**Data set: mean nearest-neighbour distance and band gap of crystals that contain germanium**

GPAW 26.7.0 was used with MS2 to calculate the mean nearest-neighbour distance and band gap of the 10 crystals that contain germanium tabulated below.

```
crystal	structure	mean nearest-neighbour distance (Å)	band gap (eV)
LiIn2Ge	F-43m	3.02	0.0
Mn3Ge	Cu3Au type	2.58	0.0
Fe3Ge	Cu3Au type	2.55	0.0
NbGe	zinc blende	2.51	0.0
TiGe	zinc blende	2.51	0.2
SiGe	zinc blende	2.40	1.0
SrGaGeH	P3m1	2.14	0.7
Si4GeC3	P-43m	2.00	0.0
ZrGeO4	P-4m2	1.95	1.3
GeO2	P3_221	1.77	3.6
```

Sorting the table by mean nearest-neighbour distance shows that the band gap is mostly smaller where the mean nearest-neighbour distance is larger, though not in every case. The trend does not hold for TiGe and Si4GeC3. Although TiGe has the larger mean nearest-neighbour distance of the two (2.51 Å versus 2.00 Å), its band gap of 0.2 eV is larger than that of Si4GeC3 (0.0 eV).